## Point defects in crystals that contain phosphorus: change in volume per atom, distance to the site's neighbours and substitution energy

Given below: change in volume per atom, distance to the site's neighbours and substitution energy of 11 point defects in crystals that contain phosphorus. All values were calculated with MACE-MPA-0, using MACE.

```
crystal,crystal structure,defect,change in volume (%),mean distance to neighbours (Å),substitution energy (eV)
B6PN5,Cm,"S-doped, cell of 36 atoms",3.75,1.859,3.2
GaAlP2,P3m1,"Pb-doped, cell of 36 atoms",2.33,2.686,2.4
AlGa3P4,Amm2,"In-doped, cell of 32 atoms",1.66,2.533,0.6
TaNbP2,C2,"Zr-doped, cell of 36 atoms",0.99,2.566,-0.6
Al3Ga3As4P2,P3m1,"Sn-doped, cell of 36 atoms",0.92,2.592,0.8
Ga2SbP,P3m1,"Te-doped, cell of 36 atoms",0.36,2.727,-0.4
Li3P,P6_3/mmc,"Se-doped, cell of 24 atoms",0.19,2.708,-1.1
AlGa3PN3,P3m1,"C-doped, cell of 32 atoms",-0.01,1.969,2.5
Ga6SbAs3PN,Cm,"Si-doped, cell of 48 atoms",-0.26,2.378,1.0
CaCdGeP2,P6_3mc,"Ag-doped, cell of 30 atoms",-0.87,2.515,0.5
Ga2AsP,P-4m2,"C-doped, cell of 32 atoms",-2.60,2.063,2.6
```

The substitution energy tends to be lower where the distance to the site's neighbours is larger. Pb-doped GaAlP2 and Ag-doped CaCdGeP2 go against this. Pb-doped GaAlP2 has the larger distance to the site's neighbours (2.686 Å against 2.515 Å), yet its substitution energy is higher: 2.4 eV against 0.5 eV. The largest distance to the site's neighbours belongs to Te-doped Ga2SbP, at 2.727 Å. The smallest belongs to S-doped B6PN5, at 1.859 Å. Defect energies are given for neutral defects, with atoms exchanged with the pure elements.